Below are 17 films with (10-10) faces. Their mean nearest-neighbour distance, surface energy and work function come from r2SCAN calculations carried out in the unnamed plane-wave code.

```
crystal	crystal structure	film	mean nearest-neighbour distance (Å)	surface energy (J/m²)	work function (eV)
BaMo3Se3(10-10)	P6_3/m	7.7 Å	2.7218	0.39	2.52
BaCu(10-10)	P6_3/mmc	3.9 Å	2.7098	0.63	2.69
YMgAg(10-10)	P-62m	13.1 Å	2.9073	1.23	3.20
YTaC2(10-10)	R-3m	3.8 Å	1.9646	2.86	3.40
Mg2CdO3(10-10)	P-3m1	8.1 Å	1.9915	2.59	3.67
Zr2AlC(10-10)	P6_3/mmc	8.5 Å	2.3925	2.22	3.79
Ti2GaC(10-10)	P6_3/mmc	13.2 Å	2.2494	2.75	3.82
LuS(10-10)	NiAs type	12.5 Å	2.6844	0.97	3.83
Nb2N3(10-10)	P-3m1	5.2 Å	1.7803	2.05	3.85
Zn2Al7(10-10)	P-31m	8.5 Å	2.6953	0.94	3.90
ZrHfC2(10-10)	R-3m	5.7 Å	2.1265	3.96	3.94
AgPtBi2(10-10)	P-3m1	11.5 Å	2.8012	0.62	4.14
Si3Ge6SnPb2(10-10)	P31m	12.4 Å	2.4933	0.64	4.17
NbSiC2(10-10)	P6_3mc	5.5 Å	1.8792	1.71	4.22
TaNb2N3(10-10)	R32	8.9 Å	2.1497	3.29	4.22
Nb2AlC(10-10)	P6_3/mmc	5.4 Å	2.2860	2.72	4.35
Pd(10-10)	hcp	9.4 Å	2.6827	1.49	5.16
```

The mean nearest-neighbour distance and the surface energy tend to move in opposite directions: a larger mean nearest-neighbour distance usually means a lower surface energy. For Ti2GaC(10-10) and NbSiC2(10-10), the mean nearest-neighbour distance is 2.2494 Å and 1.8792 Å, and the surface energy is 2.75 J/m² and 1.71 J/m². Here the crystal with the larger mean nearest-neighbour distance has the higher surface energy, against the tendency.

TaNb2N3(10-10) and Nb2N3(10-10) form a further exception: TaNb2N3(10-10) has the larger mean nearest-neighbour distance (2.1497 Å against 1.7803 Å), yet its surface energy of 3.29 J/m² is higher than the 2.05 J/m² of Nb2N3(10-10). YMgAg(10-10) has the largest mean nearest-neighbour distance in the table, 2.9073 Å, and Nb2N3(10-10) the smallest, 1.7803 Å.